## Results for crystals of space group F-43m: net spin moment per atom and volume per atom

Calculations with PBEsol in SIESTA provided the net spin moment per atom and volume per atom of 8 crystals of space group F-43m, which are listed in the table below.

<table>
<tr><th>crystal</th><th>net moment per atom (μB)</th><th>volume per atom (Å³)</th></tr>
<tr><td>AlMo4Se8</td><td>0.067</td><td>20.16</td></tr>
<tr><td>FeMo4Se8</td><td>0.272</td><td>19.85</td></tr>
<tr><td>Ti4MnFeO8</td><td>0.445</td><td>10.74</td></tr>
<tr><td>GaMo4Se8</td><td>0.067</td><td>20.18</td></tr>
<tr><td>Cr4AlCuS8</td><td>0.848</td><td>17.03</td></tr>
<tr><td>Ti4FeCoO8</td><td>0.276</td><td>10.55</td></tr>
<tr><td>AlMo4S8</td><td>0.000</td><td>17.39</td></tr>
<tr><td>MnZnBe4</td><td>0.448</td><td>9.21</td></tr>
</table>

Of all entries, Cr4AlCuS8 shows the largest net spin moment per atom and AlMo4S8 the smallest, with values of 0.848 μB and 0.000 μB. The table shows a tendency for the net spin moment per atom to be smaller in crystals whose volume per atom is larger. The comparison of Cr4AlCuS8 with Ti4FeCoO8 departs from the trend: the volume per atom is 17.03 Å³ for Cr4AlCuS8 and 10.55 Å³ for Ti4FeCoO8, but the net spin moment per atom is 0.848 μB and 0.276 μB, so Cr4AlCuS8 has the larger value. Splitting the table by whether the crystals contain molybdenum gives a mean net spin moment per atom of 0.102 μB for those 4 and 0.504 μB for the rest.